# Band gap and effective hole mass for crystals of space group Pm

The band gap and effective hole mass given below for 10 crystals of space group Pm were obtained from PBE calculations performed with VASP 6.6.1.

| crystal | band gap (eV) | hole mass (mₑ) |
|---|---|---|
| B4Sb2AsP | 0.52 | 0.253 |
| Mg3Cd5O8 | 0.63 | 0.523 |
| Ga3InP4 | 0.90 | 0.216 |
| AlGa4In3P8 | 1.00 | 0.189 |
| YScAl4N6 | 1.46 | 0.626 |
| Ba2SrTi3O9 | 2.23 | 1.443 |
| KLiTe2H2 | 2.31 | 0.806 |
| BaSr7Zn4S12 | 2.36 | 0.714 |
| Cs3TlPb4Br12 | 2.82 | 3.140 |
| LaLu2BiO6 | 3.11 | 1.783 |

As a rule, though not in every case, the band gap is larger for crystals whose effective hole mass is larger. The trend does not hold for B4Sb2AsP and AlGa4In3P8. The effective hole mass is larger for B4Sb2AsP (0.253 mₑ) than for AlGa4In3P8 (0.189 mₑ), but the band gap of B4Sb2AsP, 0.52 eV, is smaller than the 1.00 eV of AlGa4In3P8. The values of band gap span the interval between 0.52 eV, for B4Sb2AsP, and 3.11 eV, for LaLu2BiO6. The mean band gap is 0.81 eV for the 3 crystals that contain phosphorus and 2.13 eV for those that do not.